### Exercise: volume per atom and formation energy across crystals that contain thorium

In this exercise we work with 10 crystals that contain thorium, whose volume per atom and formation energy were computed at the r2SCAN level in the unnamed code.

| crystal | volume per atom (Å³) | formation energy (eV/atom) |
|---|---|---|
| ThTi2O6 (C2/c) | 12.165 | −3.62 |
| Th3AlGa2Rh3 (Amm2) | 20.370 | −0.96 |
| ThCuAgS3 (Cmcm) | 21.272 | −1.19 |
| ThPS (P4/nmm) | 21.625 | −1.78 |
| Th2CoAu3 (P-6m2) | 22.176 | −0.51 |
| ThP (CsCl type) | 22.513 | −1.31 |
| ThSbS (P4/nmm) | 25.234 | −1.55 |
| ThBi3 (Cu3Au type) | 30.401 | −0.36 |
| Th2Tl (I4/mcm) | 31.235 | −0.18 |
| ThY3 (Cu3Au type) | 32.700 | 0.05 |

The volume per atom ranges from 12.165 Å³ for ThTi2O6 up to 32.700 Å³ for ThY3. As a rule, though not without exceptions, a larger volume per atom goes together with a higher formation energy in this table. Against the tendency, ThSbS combines a larger volume per atom than Th3AlGa2Rh3 (25.234 Å³ against 20.370 Å³) with a formation energy that is lower (−1.55 eV/atom against −0.96 eV/atom).